## Maximum zone-centre phonon frequency without LO shift, formation energy and volume per atom of crystals that contain bismuth

The calculations cover 8 crystals that contain bismuth. They were run with PBEsol in the unnamed plane-wave code. The table collects the resulting maximum zone-centre phonon frequency without LO shift, formation energy and volume per atom. Mean atomic mass needs no calculation of the crystal. The formula fixes it.

```
crystal,structure,"max. phonon at Γ, no LO shift (cm⁻¹)",formation energy (eV/atom),volume per atom (Å³),mean atomic mass (u)
Tl2BiSbTe4,C2/m,129.0,-0.2361,33.1,156
AlGa3Bi3As,Pmm2,309.2,-0.0053,29.3,117
Cd4Bi2O,I4/mmm,258.4,-0.1326,23.1,126
CaBiCN,R3m,1683.6,0.0953,23.1,69
CuBiPCl,Pmn2_1,362.8,-0.2263,22.1,85
GaBiS3,R3c,314.8,-0.4418,21.9,75
NbPb2BiO6,P4/mmm,703.3,-1.4811,15.0,81
BaAl2Pb3Bi2O12,I4mm,738.4,-1.6449,13.3,71
```

CaBiCN has the highest maximum zone-centre phonon frequency without LO shift here, 1683.6 cm⁻¹. Tl2BiSbTe4 has the lowest, 129.0 cm⁻¹. Look at the mean atomic mass and the maximum zone-centre phonon frequency without LO shift side by side. Where the mean atomic mass is higher, the maximum zone-centre phonon frequency without LO shift is mostly lower. Compare CuBiPCl with GaBiS3. The mean atomic mass of CuBiPCl is higher, 85 u against 75 u. But the maximum zone-centre phonon frequency without LO shift of CuBiPCl is higher, 362.8 cm⁻¹ against 314.8 cm⁻¹.